Using GPAW at the PBE level, we calculated the volume per atom and density of 8 crystals of space group P-3m1. The values are listed below. The mean atomic mass is not a result of the calculations. It follows directly from the chemical formula.

| crystal | volume per atom (Å³) | mean atomic mass (u) | density (g/cm³) |
|---|---|---|---|
| Al2InN3 | 9.95 | 35.13 | 5.864 |
| MgCu2N2 | 10.70 | 35.88 | 5.571 |
| ScInN2 | 12.18 | 46.95 | 6.400 |
| MgCd2O3 | 12.21 | 49.52 | 6.736 |
| AlCoCu2 | 12.58 | 53.25 | 7.029 |
| Ni2Si3 | 12.93 | 40.33 | 5.178 |
| ScNb | 21.22 | 68.93 | 5.394 |
| Ni5Te8 | 21.78 | 101.10 | 7.707 |

There is a general tendency for the volume per atom to rise with the mean atomic mass: a higher mean atomic mass mostly goes with a larger volume per atom. The trend does not hold everywhere. Compare MgCd2O3 and Ni2Si3, with a mean atomic mass of 49.52 u and 40.33 u respectively. Although MgCd2O3 has the higher mean atomic mass, its volume per atom of 12.21 Å³ is smaller than the 12.93 Å³ found for Ni2Si3. The largest volume per atom here is that of Ni5Te8, 21.78 Å³, and the smallest is found for Al2InN3, 9.95 Å³. The mean volume per atom is 10.94 Å³ among the 3 crystals that contain nitrogen and 16.14 Å³ among the remainder.